### Computed minimum direct gaps for crystals that contain chlorine

Here are the calculated minimum direct gaps of 18 crystals that contain chlorine. Method: PBEsol+D3(BJ), run in GPAW. Geometries were taken from an earlier relaxation with PBE+D3(BJ). Mean atomic masses come from the formulas, not from the calculations.

| crystal | structure | minimum direct gap (eV) | mean atomic mass (u) |
|---|---|---|---|
| In4I3Cl | P3m1 | 1.351 | 109 |
| Cd2I3Cl | R-3m | 1.816 | 107 |
| Ag4I3Cl | P3m1 | 0.969 | 106 |
| Bi2BrClO2 | P2_1/m | 2.223 | 94 |
| AuBiCl4 | Cmmm | 0.857 | 91 |
| InSbI3Cl3 | P3 | 1.967 | 90 |
| GaSbI3Cl3 | P3 | 1.763 | 85 |
| GaTeCl | Pnnm | 2.095 | 78 |
| AlAuBr2Cl2 | Cm | 1.253 | 76 |
| InAgCl4 | C2/m | 1.758 | 61 |
| LiBiCl4 | C2/m | 2.935 | 60 |
| Ca2CdSnCl8 | P4mm | 2.280 | 50 |
| Zn2GeP2Cl2 | C2 | 0.444 | 48 |
| LiAlBr2Cl2 | Cm | 3.202 | 44 |
| Mg2CdCl6 | C2/m | 4.021 | 42 |
| Mg2BrCl3 | C2/m | 5.018 | 39 |
| Mg2ZnCl6 | C2/m | 4.461 | 36 |
| CaMg2Cl6 | C2/m | 4.960 | 33 |

Crystals with a larger minimum direct gap mostly have a lower mean atomic mass. The trend fails for Bi2BrClO2 and Zn2GeP2Cl2. Bi2BrClO2 has the larger minimum direct gap of the two, 2.223 eV against 0.444 eV. Still, its mean atomic mass is higher, at 94 u against 48 u. The largest minimum direct gap is found for Mg2BrCl3 (5.018 eV), the smallest minimum direct gap for Zn2GeP2Cl2 (0.444 eV). Crystals that contain magnesium (4 of them) average 4.615 eV in minimum direct gap, the rest 1.780 eV.